## Crystals that contain oxygen: calculated maximum atomic spin moment and band gap on the k-point mesh

I calculated maximum atomic spin moment and band gap on the k-point mesh for 6 crystals that contain oxygen with r2SCAN, using VASP. The results are collected in the table below. For the structures, I used those obtained earlier by relaxation with PBE+U. Zero stands for any gap under 0.1 eV. The mean atomic mass is not a result of the calculations. It follows directly from the formula.

```
crystal             mean atomic mass (u)  max. spin moment of an atom (μB)  gap on the k-point mesh (eV)
SrNiSi2O6 (C2/c)                      30                              1.72                          3.06
Ba3CrRhO6 (R-3c)                      60                              2.89                          1.90
SrNiPO5 (C2)                          32                              1.84                          0.98
K2Co2Si2O7 (P-31m)                    28                              2.71                          0.13
Cd2FeNiO5 (Ima2)                      47                              3.96                          0.00
Mn2CdP2O10 (Fddd)                     30                              3.22                          0.00
```

The maximum atomic spin moment and the band gap on the k-point mesh tend to move in opposite directions: a larger maximum atomic spin moment usually comes with a smaller band gap on the k-point mesh. An exception is Ba3CrRhO6: its maximum atomic spin moment (2.89 μB) is larger than that of SrNiPO5 (1.84 μB), yet its band gap on the k-point mesh (1.90 eV) is larger than that of SrNiPO5 (0.98 eV).